Reading a table of films that contain phosphorus: surface energy, work function and mean nearest-neighbour distance

For this exercise we take 11 films that contain phosphorus and tabulate their surface energy, work function and mean nearest-neighbour distance. Every value was calculated with PBEsol, using VASP.

| crystal | crystal structure | film | surface energy (J/m²) | work function (eV) | mean nearest-neighbour distance (Å) |
|---|---|---|---|---|---|
| CuP2(001) | P2_1/c | 10.3 Å | 1.3 | 5.251 | 2.2104 |
| NiP2(001) | C2/c | 14.5 Å | 1.8 | 5.043 | 2.1704 |
| P3N5(100) | Imm2 | 3.9 Å | 2.7 | 5.021 | 1.5813 |
| TaNbP2(010) | Imm2 | 10.0 Å | 3.0 | 4.726 | 2.4612 |
| InSb2P3(11-20) | P-6m2 | 4.6 Å | 0.4 | 4.657 | 2.5716 |
| ZrNiP2(100) | P4/nmm | 7.2 Å | 1.8 | 4.543 | 2.3682 |
| WP(11-20) | WC type | 4.8 Å | 2.4 | 4.535 | 2.4188 |
| TaNb2P3(010) | Cc | 14.1 Å | 2.6 | 4.084 | 2.4746 |
| CaNiAgP2(100) | I-4m2 | 6.1 Å | 1.1 | 4.056 | 2.4400 |
| LuScPCl(11-20) | R3m | 5.7 Å | 1.1 | 3.102 | 2.5832 |
| SrZrPI(11-20) | R3m | 6.0 Å | 0.7 | 2.591 | 2.7442 |

The largest work function in the table belongs to CuP2(001), at 5.251 eV, and the smallest to SrZrPI(11-20), at 2.591 eV. As a general tendency, where the mean nearest-neighbour distance is larger, the work function is smaller.

This does not hold for every pair. Although the mean nearest-neighbour distance of InSb2P3(11-20) (2.5716 Å) is larger than that of CaNiAgP2(100) (2.4400 Å), the work function of InSb2P3(11-20) is larger: 4.657 eV against 4.056 eV. Likewise, CuP2(001) has a larger mean nearest-neighbour distance than P3N5(100) (2.2104 Å and 1.5813 Å respectively), while its work function is larger (5.251 eV and 5.021 eV). The mean nearest-neighbour distance hardly distinguishes InSb2P3(11-20) (2.5716 Å) from LuScPCl(11-20) (2.5832 Å), yet their work functions differ markedly, at 4.657 eV and 3.102 eV.